Crystals of space group P2_1/c: calculated mean nearest-neighbour distance and band gap

For 12 crystals of space group P2_1/c, the table lists the mean nearest-neighbour distance and band gap as computed with PBEsol. I ran all calculations in Quantum ESPRESSO. The band gaps from PBEsol should be read as lower than what experiments usually find.

| crystal | mean nearest-neighbour distance (Å) | band gap (eV) |
|---|---|---|
| LiScBr2N2 | 1.99 | 0.00 |
| Na3YCl6 | 2.66 | 5.18 |
| RuP4 | 2.21 | 0.65 |
| Sr2TaBiO6 | 2.13 | 0.00 |
| HfSnO4 | 2.07 | 2.56 |
| Ba2TaBiO6 | 2.18 | 0.00 |
| VO2 | 1.92 | 0.00 |
| Na2Zn2O3 | 2.05 | 1.07 |
| Pd7Se2 | 2.46 | 0.00 |
| Ca2TaBiO6 | 2.09 | 0.15 |
| ZnCdSe2O6 | 1.82 | 3.31 |
| LiNbO3 | 1.90 | 3.39 |

At the upper end of the mean nearest-neighbour distance values lies Na3YCl6 with 2.66 Å. At the lower end lies ZnCdSe2O6 with 1.82 Å. In these data, knowing the mean nearest-neighbour distance of a crystal says little about its band gap. The mean nearest-neighbour distance increases monotonically in the series Ca2TaBiO6 2.09 Å, Sr2TaBiO6 2.13 Å, Ba2TaBiO6 2.18 Å.